Band gap and mean nearest-neighbour distance of crystals with the spinel structure

The band gap and mean nearest-neighbour distance shown for these 12 crystals with the spinel structure come from PBE calculations run in Quantum ESPRESSO. The mean atomic mass is not a calculated result but follows from the formula.

```
crystal,mean atomic mass (u),band gap (eV),mean nearest-neighbour distance (Å)
Mg2SiO4,20.1,4.80,1.7969
Si2GeN4,26.4,3.03,1.8883
ZnNi2O4,35.3,0.00,1.9671
MgCr2O4,27.5,1.06,2.0000
ZnCr2O4,33.3,1.06,2.0023
CoRh2O4,47.0,0.44,2.0072
Ga2CdO4,45.1,1.61,2.0572
LiCo2S4,36.1,0.00,2.2737
Cr2FeS4,41.2,0.00,2.3142
CuRh2S4,56.8,0.00,2.3218
ZnIn2S4,60.5,1.14,2.4693
LiTi2Te4,87.6,0.00,2.6929
```

A larger mean nearest-neighbour distance mostly goes with a higher mean atomic mass. One exception is LiCo2S4. It has a larger mean nearest-neighbour distance than CoRh2O4, 2.2737 Å against 2.0072 Å, but a lower mean atomic mass, 36.1 u against 47.0 u. The largest mean nearest-neighbour distance is found for LiTi2Te4 and the smallest for Mg2SiO4, with 2.6929 Å and 1.7969 Å.